For 14 crystals that contain platinum, the table gives the volume per atom and formation energy obtained from SevenNet-l3i5 calculations in SevenNet. Unlike the other columns, the mean atomic mass comes from the formula rather than from the calculations.

| crystal | volume per atom (Å³) | mean atomic mass (u) | formation energy (eV/atom) |
|---|---|---|---|
| LiPt2Ge (Heusler) | 14.2 | 117.43 | −0.548 |
| Ni2PtRuSi4 (Pm) | 13.5 | 65.73 | −0.581 |
| FePtP (P-62m) | 14.0 | 93.97 | −0.275 |
| CoNiPtSi6 (Imm2) | 14.0 | 53.47 | −0.434 |
| PtO2 (rutile) | 11.4 | 75.69 | −0.430 |
| MnCoNi3Pt3 (P-4m2) | 13.0 | 109.40 | −0.185 |
| PtRu2 (C2/m) | 14.5 | 132.41 | −0.004 |
| CoPtB2 (Amm2) | 9.5 | 68.91 | −0.043 |
| PtRh (R-3m) | 15.0 | 149.00 | −0.016 |
| Cs2PtI3Cl3 (R3m) | 39.6 | 105.33 | −1.108 |
| PtRu2 (P6_3/mmc) | 14.5 | 132.41 | 0.062 |
| LiPt (CsCl type) | 12.7 | 101.01 | −0.542 |
| YGaPt2 (P6_3/mmc) | 19.1 | 137.20 | −1.057 |
| Al5Ni2Cu2Pt (P3m1) | 14.4 | 57.45 | −0.510 |

Between the mean atomic mass and the formation energy, no clear relation can be seen in these results. Among these crystals, PtRu2 (P6_3/mmc) has the highest formation energy, at 0.062 eV/atom, while Cs2PtI3Cl3 has the lowest, at −1.108 eV/atom.